Calculated values of bulk modulus and density are given for 12 crystals that contain strontium. All calculations were carried out in MACE at the MACE-MPA-0 level.

```
crystal      structure  bulk modulus (GPa)  density (g/cm³)
BaSrHfTiO6        Pmmm                 165            6.686
Sr2ZrHfO6       P4/mmm                 160            6.199
KSrZrNbO6     P4_2/mmc                 153            4.789
Sr2RuSnO6       P4/mmm                 152            6.134
SrZrCO            P3m1                  94            4.522
SrSc2ZrO6       P2_1/c                  89            3.993
Sr3Ru2Br2O5     I4/mmm                  64            5.516
Sr4ScNbS8         C2/m                  55            3.429
SrCa3As2H2        Fmmm                  48            3.241
NaSrIn3P4        P-43m                  47            3.768
BaSr2CaSb2O       I4mm                  35            4.628
Sr3GeTe           P3m1                  28            4.117
```

In general, the density is higher where the bulk modulus is higher. This does not hold for SrSc2ZrO6 compared with BaSr2CaSb2O. With a higher bulk modulus, 89 GPa versus 35 GPa, SrSc2ZrO6 nonetheless has a lower density, 3.993 g/cm³ versus 4.628 g/cm³. Of the crystals listed, BaSrHfTiO6 has the highest bulk modulus, 165 GPa, and Sr3GeTe has the lowest bulk modulus, 28 GPa.